The table lists the density and lattice parameter a of 10 crystals of space group P4_2/mnm that contain oxygen, calculated with PET-MAD-S 1.6 in UPET. The mean atomic masses were not computed but derived from the formulas.

```
crystal  mean atomic mass (u)  density (g/cm³)  a (Å)
WO2                     71.95           10.866   4.96
MgTa2O6                 53.58            7.828   4.71
In2WO6                  56.61            7.647   4.80
SnO2                    50.24            6.904   4.76
In2MoO6                 46.84            6.341   4.80
GeO2                    34.88            6.217   4.41
CuO                     39.77            5.613   5.64
SeO2                    36.99            5.228   4.75
SiO2                    20.03            4.268   4.19
BeO                     12.51            2.928   4.60
```

- In general, the lattice parameter a increases with the mean atomic mass, though not in every case.
- Compare MgTa2O6 and CuO. With 53.58 u, the mean atomic mass of MgTa2O6 is higher than the 39.77 u of CuO, yet its lattice parameter a, 4.71 Å, is smaller than 5.64 Å.
- Going down the group in the series SiO2 4.19 Å, GeO2 4.41 Å, SnO2 4.76 Å, the lattice parameter a rises at each step.
- CuO and SiO2 mark the two ends of the range in lattice parameter a, with 5.64 Å and 4.19 Å.